For 11 crystals of space group P4mm that contain oxygen I calculated the band gaps with TPSS, using VASP 6.6.1. The results are in the table below. The crystal structures were relaxed with PBEsol before these calculations. The mean atomic mass column comes from the chemical formula alone.

| crystal | mean atomic mass (u) | band gap (eV) |
|---|---|---|
| ScCoO3 | 30 | 0.00 |
| Ba3ZrTi2O9 | 50 | 1.89 |
| KNbO3 | 36 | 1.63 |
| CoSbO3 | 46 | 0.00 |
| PbZrO3 | 69 | 2.20 |
| ZrTiPb2O6 | 65 | 1.75 |
| CoAsO3 | 36 | 0.00 |
| HfTiPb2O6 | 74 | 2.50 |
| SnPbO3 | 75 | 1.50 |
| PbTiO3 | 61 | 1.74 |
| CrReO6 | 42 | 0.00 |

Of the entries, 3 contain cobalt. Their mean band gap is 0.00 eV, while the other crystals come to 1.65 eV. On the whole, band gap rises with mean atomic mass in this table, with some exceptions. SnPbO3 does not fit the trend. Compared with Ba3ZrTi2O9, its mean atomic mass is higher (75 u against 50 u), while its band gap is smaller (1.50 eV against 1.89 eV).